Crystals that contain nitrogen compared by density of states near the Fermi level and Fermi velocity

Calculated values of density of states near the Fermi level and Fermi velocity for 7 crystals that contain nitrogen are collected in the table. The calculations used WC in FLEUR. The crystal structures were relaxed beforehand with another method, PBEsol. The column of mean atomic mass follows from the formula alone.

| crystal | structure | DOS within 0.2 eV of the Fermi level (states/eV per atom) | mean Fermi velocity (×10⁵ m/s) | mean atomic mass (u) |
|---|---|---|---|---|
| ZrMoN2 | R-3m | 0.5 | 4.8 | 53.80 |
| TiSiCN | P4/mmm | 0.3 | 6.8 | 25.49 |
| VWN | R3m | 0.6 | 3.5 | 82.93 |
| B2SbN | P-4m2 | 0.4 | 6.4 | 39.35 |
| NbRuN | P3m1 | 0.7 | 4.3 | 69.33 |
| TaNbCN | P3m1 | 0.4 | 4.6 | 74.97 |
| GaInSbN | Pmm2 | 0.3 | 7.4 | 80.08 |

On the whole, the crystals with a higher Fermi velocity are those with a lower density of states near the Fermi level, with some exceptions. ZrMoN2 runs against this: its Fermi velocity is higher than that of TaNbCN (4.8 ×10⁵ m/s against 4.6 ×10⁵ m/s), yet its density of states near the Fermi level, 0.5 states/eV per atom, is higher than the 0.4 states/eV per atom of TaNbCN.